This data set contains 10 films that contain manganese. For each, VASP with PBE provides the calculated work function and net spin moment per atom. A prior relaxation with PBEsol provides the crystal structures for these calculations.

```
crystal       crystal structure                    film  work function (eV)  net moment per atom (μB)
MnFe2Co(110)             P4/mmm                   7.8 Å                 4.8                      2.11
Mn3Sn(0001)            P6_3/mmc                   4.2 Å                 4.4                      2.08
MnPtAs(110)        half-Heusler                   8.4 Å                 4.5                      1.33
MnPt3(111)           Cu3Au type                   8.9 Å                 5.2                      1.10
MnFeGe2(100)               P2_1                  13.9 Å                 4.2                      0.91
LiMnAs(100)              P4/nmm                   5.7 Å                 3.3                      0.87
Mn2SiGe(100)               P2_1                  13.7 Å                 4.3                      0.70
Mn3Ge(111)           Cu3Au type                   4.1 Å                 4.7                      0.70
TaMnPt6(111)                  –  9 Å, Ta at the surface                 5.4                      0.56
NaMnH4(010)                Cmmm                   6.8 Å                 4.5                      0.47
```

We see no clear link between the work function and the net spin moment per atom across this table. At 2.11 μB, the net spin moment per atom of MnFe2Co(110) is the largest in the table. NaMnH4(010) sits at the other end with 0.47 μB.